**Table: Poisson's ratio and band gap for crystals that contain oxygen**

The table below lists the Poisson's ratio and band gap of 10 crystals that contain oxygen, all calculated with PBEsol in the unnamed plane-wave code.

<table>
<tr><th>crystal</th><th>structure</th><th>Poisson's ratio</th><th>band gap (eV)</th></tr>
<tr><td>La2MnCdO6</td><td>R-3</td><td>0.39</td><td>1.9</td></tr>
<tr><td>NbVMn2O7</td><td>Cm</td><td>0.36</td><td>0.4</td></tr>
<tr><td>TiVO4</td><td>Pnc2</td><td>0.33</td><td>0.0</td></tr>
<tr><td>Mg2V2O7</td><td>C2/m</td><td>0.33</td><td>2.5</td></tr>
<tr><td>TiSnO4</td><td>Cmmm</td><td>0.29</td><td>1.7</td></tr>
<tr><td>CaRuO3</td><td>Cmcm</td><td>0.29</td><td>0.0</td></tr>
<tr><td>ZrO2</td><td>Pca2_1</td><td>0.29</td><td>3.9</td></tr>
<tr><td>Ce2GdO3</td><td>P-3m1</td><td>0.26</td><td>0.0</td></tr>
<tr><td>KV2O5</td><td>Pmmn</td><td>0.22</td><td>0.2</td></tr>
<tr><td>Be4SO3</td><td>P-43m</td><td>0.22</td><td>2.4</td></tr>
</table>

For these crystals, knowing the band gap tells you little about the Poisson's ratio.